The table below lists minimum direct gap and density for 17 crystals that contain phosphorus, all calculated at the GFN1-xTB level with tblite 0.8.0.

| crystal | minimum direct gap (eV) | density (g/cm³) |
|---|---|---|
| B5As4P (R3m) | 2.654 | 5.0 |
| B8PN7 (Cm) | 4.248 | 3.4 |
| B5PN4 (R3m) | 1.708 | 3.3 |
| B4PN3 (P3m1) | 1.831 | 3.3 |
| B3PN2 (Imm2) | 3.877 | 3.3 |
| GaB5P6 (Cm) | 0.586 | 3.1 |
| B5P3N2 (Imm2) | 2.264 | 3.1 |
| GaB3PN3 (Pmm2) | 1.182 | 3.0 |
| B4P3N (Pmm2) | 2.094 | 3.0 |
| AlB4P4N (R3m) | 1.162 | 2.9 |
| AlB4P5 (Cm) | 1.502 | 2.7 |
| ScB7P8 (P-6m2) | 0.399 | 2.5 |
| AlB3PN3 (Pmm2) | 1.081 | 2.3 |
| B2PN (Pmm2) | 1.386 | 2.2 |
| BP (P-6m2) | 0.733 | 2.2 |
| B2PN (P-6m2) | 0.737 | 2.1 |
| AlB5PN5 (Cm) | 0.240 | 2.1 |

As a rule, a higher density goes along with a larger minimum direct gap in this table. For GaB5P6 and B2PN (Pmm2), things go the other way: GaB5P6 leads in density with 3.1 g/cm³ against 2.2 g/cm³, but its minimum direct gap is smaller, at 0.586 eV compared with 1.386 eV. The largest minimum direct gap in the table belongs to B8PN7, at 4.248 eV, and the smallest to AlB5PN5, at 0.240 eV.